# Crystals that contain niobium: formation energy and mean nearest-neighbour distance

Below are the formation energy and mean nearest-neighbour distance of 12 crystals that contain niobium. All values were calculated with r2SCAN using VASP 6.6.1.

| crystal | structure | formation energy (eV/atom) | mean nearest-neighbour distance (Å) |
|---|---|---|---|
| NbAlCo2 | Heusler | -0.4894 | 2.5679 |
| Li2NbSe2 | Fmm2 | -0.8067 | 2.5472 |
| HfNbAlC | P-6m2 | -0.7126 | 2.3899 |
| HfTaNbC3 | Imm2 | -0.8941 | 2.2491 |
| CsKNb2O6 | P4/mmm | -2.6618 | 2.1949 |
| ZrNb2Pb3O9 | Cm | -2.3868 | 2.1239 |
| Nb3AlCN3 | Pmm2 | -0.9869 | 2.1217 |
| Nb5VN6 | P-6 | -1.3279 | 2.0703 |
| Hf3NbO8 | Amm2 | -3.5440 | 2.0402 |
| LaNbO4 | P2/c | -3.4844 | 1.9947 |
| NbMoO4 | Pmn2_1 | -2.4222 | 1.9771 |
| Ta4Nb2O15 | Cm | -3.0000 | 1.9299 |

On the whole, the mean nearest-neighbour distance follows the formation energy upward, although some crystals may not fit the trend. Nb5VN6 and CsKNb2O6 go against this. The formation energy of Nb5VN6 is higher (-1.3279 eV/atom versus -2.6618 eV/atom), but its mean nearest-neighbour distance, 2.0703 Å, is smaller than the 2.1949 Å of CsKNb2O6. None of the other crystals reaches the mean nearest-neighbour distance of NbAlCo2, which is 2.5679 Å, and none goes below that of Ta4Nb2O15, which is 1.9299 Å.